Calculated Debye temperature, Poisson's ratio, Young's modulus and bulk modulus for crystals of two elements

The Debye temperature, Poisson's ratio, Young's modulus and bulk modulus given below were computed for 17 crystals of two elements at the MACE-MPA-0 level, with MACE used for all runs.

```
crystal	structure	elastic Debye temperature (K)	Poisson's ratio	Young's modulus (GPa)	bulk modulus (GPa)
TiC	rock salt	980	0.20	490	274.6
WMo	CsCl type	409	0.32	367	343.4
NiRu	P4/mmm	466	0.31	293	253.6
NbAs2	I4/mmm	432	0.28	227	170.9
CuRh	Pmma	343	0.33	164	163.3
AuPt	P4/mmm	187	0.40	109	175.1
Y2O3	P2_1/m	360	0.38	99	138.7
Cu3Sn	Pmmn	275	0.35	96	108.2
LaGe3	Cu3Au type	267	0.30	88	72.5
BaO	rock salt	287	0.27	87	63.8
Hg4Pd5	I4/mmm	182	0.37	76	94.7
Mg2Pt	antifluorite	229	0.34	62	64.7
PdTe2	Pa-3	192	0.32	60	57.1
SmGd	NiAs type	181	0.25	60	39.6
MgSe	zinc blende	273	0.33	51	49.8
AuO2	I4_1/amd	171	0.44	38	107.7
Ge3Sb4	P31c	118	0.39	18	28.8
```

On the whole, bulk modulus increases along with Young's modulus: where the Young's modulus is higher, the bulk modulus is usually higher too. An exception is found for BaO and AuO2: BaO has the higher Young's modulus of the two (87 GPa against 38 GPa), yet its bulk modulus is lower (63.8 GPa against 107.7 GPa). The highest Young's modulus in the table is found for TiC (490 GPa), and the lowest Young's modulus for Ge3Sb4 (18 GPa).